Data for films with (100) faces: work function and density of states near the Fermi level

I used CP2K 2026.2 with rev-vdW-DF2 to calculate the work function and density of states near the Fermi level of 14 films with (100) faces. The table collects the results. I had relaxed the crystal structures with PBE before these calculations.

| crystal | crystal structure | film | work function (eV) | DOS within 0.2 eV of the Fermi level (states/eV per atom) |
|---|---|---|---|---|
| Si5Ge3C2(100) | I-4m2 | 7.1 Å | 4.76 | 0.219 |
| PtIr(100) | C2/m | 9.0 Å | 5.86 | 1.470 |
| Zr2Au(100) | I4/mmm | 6.6 Å | 3.79 | 1.206 |
| LaRuSi3(100) | I4mm | 6.4 Å | 4.21 | 0.499 |
| LiSc2Ga2(100) | P4/mbm | 6.9 Å | 3.57 | 1.214 |
| Ta2Se(100) | P4/nmm | 6.7 Å | 4.16 | 0.931 |
| YPt2Si2(100) | P4/nmm | 4.2 Å | 4.55 | 0.572 |
| LaIrGe3(100) | I4mm | 4.5 Å | 4.24 | 0.660 |
| WMoN2(100) | Imm2 | 4.3 Å | 4.46 | 0.680 |
| LaCu2Ge2(100) | I4/mmm | 8.5 Å | 4.02 | 0.542 |
| AlIn6(100) | C2/m | 17.5 Å | 4.08 | 0.490 |
| TiSi(100) | Pnma | 9.8 Å | 3.10 | 0.572 |
| TiNbP2(100) | Imm2 | 6.6 Å | 4.78 | 0.982 |
| TiMoSi2(100) | – | 8 Å, Ti at the surface | 4.53 | 0.732 |

No crystal here has a density of states near the Fermi level above that of PtIr(100) (1.470 states/eV per atom) or below that of Si5Ge3C2(100) (0.219 states/eV per atom). Knowing the density of states near the Fermi level of a crystal in this table tells little about its work function. Separating out the 5 crystals that contain silicon gives a mean density of states near the Fermi level of 0.519 states/eV per atom for them and 0.908 states/eV per atom for the rest.